For each of 11 crystals of space group Cm that contain nitrogen, the density and volume per atom were calculated using MACE-MPA-0 as implemented in MACE, and the results are collected in the following table.

```
crystal       density (g/cm³)  volume per atom (Å³)
Zr2Nb3Si2N3               6.8                 13.71
Ga2B3As2N3                5.4                 11.27
Al2Ga2P3N                 3.5                 17.89
Sc2Ga3InN6                6.0                 11.53
Zr3NbMo2N6                7.7                 11.57
Sc2GaIn2N5                6.5                 11.72
Y2ScAlN4                  5.0                 12.77
Y2ScGaN4                  5.5                 13.07
HfSi2GeSn2N8              7.0                 11.20
TaNb2N3                  10.4                 10.92
Y2ScBN4                   3.4                 17.56
```

As a rule, though not in every case, the density is lower for crystals whose volume per atom is larger. Zr2Nb3Si2N3 and Ga2B3As2N3 depart from this trend: Zr2Nb3Si2N3 has the larger volume per atom (13.71 Å³ against 11.27 Å³), yet its density is higher (6.8 g/cm³ against 5.4 g/cm³). That Zr2Nb3Si2N3 is denser than Ga2B3As2N3 in spite of its larger volume per atom is explained by the heavier atoms of Zr2Nb3Si2N3: its mean atomic mass is 55.94 u, against 36.37 u. With density defined as mean atomic mass over volume per atom, this is sufficient to reverse the order. The values of volume per atom span the interval between 10.92 Å³, for TaNb2N3, and 17.89 Å³, for Al2Ga2P3N.